# Hydrogen interstitials and their calculated maximum shift of a host atom and defect formation energy

For 11 hydrogen interstitials, the maximum shift of a host atom and defect formation energy listed in the table are results of calculations carried out with the unnamed code at the PBE level.

```
crystal    crystal structure                            defect  max. shift of a host atom (Å)  defect formation energy (eV)
Al2GaP3                 Imm2  H interstitial, cell of 31 atoms                            0.9                           1.8
TaW2                    Fmmm  H interstitial, cell of 37 atoms                            0.1                           0.2
K2RuMoO6              P4/mmm  H interstitial, cell of 31 atoms                            0.1                          −0.1
Si2Ge13Sn               P3m1  H interstitial, cell of 65 atoms                            0.6                           1.2
Al2CoNi               P4/mmm  H interstitial, cell of 33 atoms                            0.1                           0.7
Ge4Te3S                   Cm  H interstitial, cell of 33 atoms                            1.0                           1.0
Re2C                P6_3/mmc  H interstitial, cell of 25 atoms                            0.0                           0.6
Ba3P4                   Fdd2  H interstitial, cell of 29 atoms                            0.2                           0.6
Zn6SeS5                   Cm  H interstitial, cell of 25 atoms                            0.5                           2.4
AlIn6                   C2/m  H interstitial, cell of 36 atoms                            0.3                           0.9
CuAg3I4                P-43m  H interstitial, cell of 33 atoms                            1.2                           1.4
```

- At one end of the range of maximum shifts of a host atom stands the H interstitial in CuAg3I4 with 1.2 Å, at the other the H interstitial in Re2C with 0.0 Å.
- Taken together, the entries show the defect formation energy growing with the maximum shift of a host atom in most cases, so that a larger maximum shift of a host atom mostly goes with a higher defect formation energy.
- One pair that goes against it is the H interstitial in Ge4Te3S and the H interstitial in Zn6SeS5. Although the H interstitial in Ge4Te3S has the larger maximum shift of a host atom, 1.0 Å compared with 0.5 Å, its defect formation energy of 1.0 eV is lower than the 2.4 eV of the H interstitial in Zn6SeS5.